## Calculated minimum direct gap, density and mean nearest-neighbour distance for crystals that contain iodine

For 11 crystals that contain iodine, we calculated the minimum direct gap, density and mean nearest-neighbour distance with r2SCAN in the unnamed code, and the results are collected below. No calculation is needed for the mean atomic mass, which is fixed by the chemical formula.

| crystal | mean atomic mass (u) | minimum direct gap (eV) | density (g/cm³) | mean nearest-neighbour distance (Å) |
|---|---|---|---|---|
| I2O5 (P2_1/c) | 47.69 | 3.3 | 5.0 | 1.8156 |
| NaIO4 (I4_1/a) | 35.65 | 2.7 | 4.2 | 1.9014 |
| AgIO4 (I4_1/a) | 49.79 | 0.7 | 5.8 | 1.9173 |
| Cs2PtI3F3 (Fmm2) | 99.84 | 1.0 | 4.8 | 2.4998 |
| FeSbI (Pmn2_1) | 101.50 | 0.8 | 7.6 | 2.5533 |
| CuI (wurtzite) | 95.22 | 1.7 | 5.8 | 2.6040 |
| CsAuI3 (I4/mmm) | 142.12 | 0.8 | 5.5 | 2.9666 |
| Cs2SnI6 (Fm-3m) | 127.33 | 0.5 | 4.6 | 3.1741 |
| Cs2LiLaI6 (Fm-3m) | 117.31 | 3.5 | 4.2 | 3.2657 |
| KSnI3 (cubic perovskite) | 107.70 | 0.4 | 3.7 | 3.3655 |
| TlI (rock salt) | 165.64 | 2.5 | 6.3 | 3.5259 |

The mean nearest-neighbour distance is largest for TlI and smallest for I2O5, at 3.5259 Å and 1.8156 Å respectively. Broadly speaking, crystals whose mean atomic mass is higher mostly have a larger mean nearest-neighbour distance too. This does not hold for CsAuI3 and KSnI3. The mean atomic mass of CsAuI3 is higher (142.12 u against 107.70 u), but its mean nearest-neighbour distance of 2.9666 Å is smaller than the 3.3655 Å of KSnI3.